**Formation energy, density, maximum atomic spin moment and volume per atom for a set of crystals that contain molybdenum**

Each row of the table is one of 6 crystals that contain molybdenum, and the columns give its formation energy, density, maximum atomic spin moment and volume per atom. The numbers were calculated in VASP 6.6.1 with PBEsol.

| crystal | structure | formation energy (eV/atom) | density (g/cm³) | max. spin moment of an atom (μB) | volume per atom (Å³) |
|---|---|---|---|---|---|
| GaMo4S8 | F-43m | −0.8689 | 5.22 | 0.12 | 17.4 |
| Co4Mo4SiGe3 | P-43m | −0.1320 | 8.40 | 0.68 | 14.3 |
| HfMoN2F2 | P-4m2 | −1.6133 | 8.76 | 1.64 | 10.8 |
| HfMoO4 | P4/mmm | −2.6671 | 9.18 | 1.73 | 10.2 |
| Co5W2Mo | Cmmm | 0.0300 | 13.10 | 1.01 | 12.0 |
| Ta4CoRuMo2 | R-3m | −0.2427 | 14.38 | 1.03 | 15.5 |

Of the crystals listed, GaMo4S8 has the largest volume per atom (17.4 Å³) and HfMoO4 the smallest (10.2 Å³). Across the table, a larger volume per atom tends to go with a smaller maximum atomic spin moment. Ta4CoRuMo2 and Co4Mo4SiGe3 are an example where the tendency fails: the volume per atom of Ta4CoRuMo2 is larger (15.5 Å³ against 14.3 Å³), and still its maximum atomic spin moment, 1.03 μB, is larger than the 0.68 μB found for Co4Mo4SiGe3.